**Table of density of states near the Fermi level and formation energy for crystals of space group P-62m**

For 6 crystals of space group P-62m, I ran LAK calculations in VASP 6.6.1 and collected the density of states near the Fermi level and formation energy in the table below.

| crystal | DOS within 0.2 eV of the Fermi level (states/eV per atom) | formation energy (eV/atom) |
|---|---|---|
| Al2Pd | 0.32 | −0.495 |
| HfRhSi | 0.50 | −1.039 |
| HfRhGe | 0.55 | −0.873 |
| YAlNi | 0.72 | −0.545 |
| ScTi5 | 0.82 | 0.029 |
| ScTa5 | 0.98 | 0.263 |

There is a tendency for the density of states near the Fermi level to be higher where the formation energy is higher. Al2Pd and HfRhGe go against this: the formation energy of Al2Pd is higher (−0.495 eV/atom against −0.873 eV/atom), yet its density of states near the Fermi level is lower (0.32 states/eV per atom against 0.55 states/eV per atom). Of all entries, ScTa5 has the highest formation energy (0.263 eV/atom), while the formation energy of HfRhSi is lowest (−1.039 eV/atom).